I ran PBEsol calculations in VASP 6.6.1 for 10 point defects in crystals that contain iron, and the table collects the resulting density of states near the Fermi level, defect formation energy and maximum atomic spin moment.

| crystal | crystal structure | defect | DOS within 0.4 eV of the Fermi level (states/eV per atom) | defect formation energy (eV) | max. spin moment of an atom (μB) |
|---|---|---|---|---|---|
| Cr2FeO4 | spinel | Fe vacancy, cell of 27 atoms | 0.397 | -0.03 | 3.557 |
| Ga2FeTe4 | P-42m | Fe interstitial, cell of 29 atoms | 0.535 | 0.85 | 2.952 |
| Fe4Co3Rh | P4/mmm | Rh vacancy, cell of 31 atoms | 0.754 | 1.43 | 2.829 |
| CaTaFe4 | F-43m | Fe-on-Ta antisite, cell of 24 atoms | 0.855 | 0.98 | 2.790 |
| FeNi | P4/mmm | O interstitial, cell of 33 atoms | 0.850 | 0.29 | 2.572 |
| Fe7Ni | Cmmm | Fe vacancy (site 4 of 4), cell of 31 atoms | 1.051 | 2.10 | 2.487 |
| AlFe3 | Cu3Au type | Al vacancy, cell of 31 atoms | 0.791 | 2.61 | 2.350 |
| FeNiB | Ima2 | B vacancy, cell of 23 atoms | 0.838 | 1.44 | 2.205 |
| MnFe | CsCl type | Fe-on-Mn antisite, cell of 32 atoms | 1.307 | 0.09 | 2.113 |
| FeCoB | Ima2 | Co-on-Fe antisite, +1.5% biaxial strain in the (001) plane, cell of 24 atoms | 0.871 | 0.21 | 2.005 |

Crystals with a larger maximum atomic spin moment mostly turn out to have a lower density of states near the Fermi level. The tendency does not hold for the Fe-on-Ta antisite in CaTaFe4 compared with the Al vacancy in AlFe3. Although the maximum atomic spin moment of the Fe-on-Ta antisite in CaTaFe4 is larger (2.790 μB against 2.350 μB), its density of states near the Fermi level, 0.855 states/eV per atom, is higher than the 0.791 states/eV per atom of the Al vacancy in AlFe3. The Fe vacancy in Cr2FeO4 has the largest maximum atomic spin moment here (3.557 μB), while the Co-on-Fe antisite in FeCoB sits at the other end with 2.005 μB.